## A data brief on crystals of two elements: volume per atom and degree of spin polarisation near the Fermi level

This brief collects calculated values of volume per atom and degree of spin polarisation near the Fermi level for 13 crystals of two elements. All calculations were done with MS2 in GPAW 26.7.0.

| crystal | structure | volume per atom (Å³) | degree of spin polarisation (%) |
|---|---|---|---|
| TiSi2 | fluorite | 17.451 | 34 |
| TiAu | CsCl type | 17.065 | 13 |
| MnAu | CsCl type | 16.206 | 33 |
| HfCo | CsCl type | 15.557 | 60 |
| MnPd | CsCl type | 14.804 | 37 |
| MnPt3 | Cu3Au type | 14.585 | 21 |
| FePt | P4/mmm | 13.595 | 39 |
| CoPt | P4/mmm | 13.334 | 43 |
| Mn3Ge | Cu3Au type | 12.112 | 13 |
| Fe3Ge | Cu3Au type | 11.787 | 26 |
| GaNi3 | Cu3Au type | 11.020 | 46 |
| MnNi3 | Cu3Au type | 11.009 | 28 |
| TiN | WC type | 9.775 | 43 |

The volume per atom does not follow the degree of spin polarisation near the Fermi level in any clear way across this set.